**Calculated distance to the site's neighbours and change in volume per atom of point defects in crystals that contain bismuth**

Calculations with PET-OMAD-S+D3(BJ) in UPET provided the distance to the site's neighbours and change in volume per atom of 9 point defects in crystals that contain bismuth, which are presented in the following table.

```
crystal,crystal structure,defect,mean distance to neighbours (Å),change in volume (%)
KBi2SbO6,R3,"As-doped, cell of 40 atoms",1.8934,-1.511
SrMg2Bi2,P-3m1,16.7% Sn,2.8220,-0.282
BiSb5Te6,P3m1,"Si-doped, cell of 36 atoms",2.8685,-1.242
Hg3Bi2S2Cl8,C2/m,25% Pb,2.8813,0.109
BiSbTe2Se,R3m,"Ge-doped, cell of 35 atoms",2.8813,-0.999
Bi4Se3,R-3m,"Sb-doped, cell of 28 atoms",2.8909,-0.568
Bi2S2O,P4/nmm,25% Te,3.0151,8.903
BiSbTe3,R-3m,"I-doped, cell of 30 atoms",3.1483,1.105
YBiTe3,R3m,"16.7% I, +0.8% biaxial strain in the (0001) plane",3.5099,3.901
```

A positive relation between change in volume per atom and distance to the site's neighbours is apparent. Crystals whose change in volume per atom is larger generally have a larger distance to the site's neighbours, though not in every case. An exception is SrMg2Bi2 with 16.7% Sn. Its change in volume per atom (−0.282 %) is larger than that of Ge-doped BiSbTe2Se (−0.999 %), yet its distance to the site's neighbours, 2.8220 Å, is smaller than the 2.8813 Å of Ge-doped BiSbTe2Se. Among the crystals in the table, Bi2S2O with 25% Te has the largest change in volume per atom, at 8.903 %, and As-doped KBi2SbO6 has the smallest change in volume per atom, at −1.511 %.